**Computed band gaps of crystals of space group P3m1**

Calculated values of band gaps follow for 10 crystals of space group P3m1. Method: PW91. Program: GPAW. Structures were not relaxed in these runs. They had been relaxed earlier with PBE. Note on the mass column: it is taken from the formula and was not calculated.

| crystal | mean atomic mass (u) | band gap (eV) |
|---|---|---|
| Al3Sb2As | 66.6 | 0.35 |
| Ga3Sb2As | 87.9 | 0.00 |
| In3Sb2As | 110.5 | 0.00 |
| HgPbS2 | 118.0 | 0.63 |
| Zn5HgTeS5 | 67.9 | 0.00 |
| Cd5PbSe6 | 103.6 | 0.77 |
| Ge2SnTe2S | 91.9 | 0.60 |
| AlIn2AsP2 | 65.6 | 0.79 |
| Cu6TeSe5 | 75.3 | 0.00 |
| Ga2InSb3 | 103.3 | 0.00 |

A similar mean atomic mass does not mean a similar band gap. Cd5PbSe6 and Ga2InSb3 show 103.6 u and 103.3 u, but 0.77 eV and 0.00 eV. The band gap does not follow the mean atomic mass in any clear way in this set. The 4 crystals that contain antimony have a mean band gap of 0.09 eV. The others average 0.47 eV.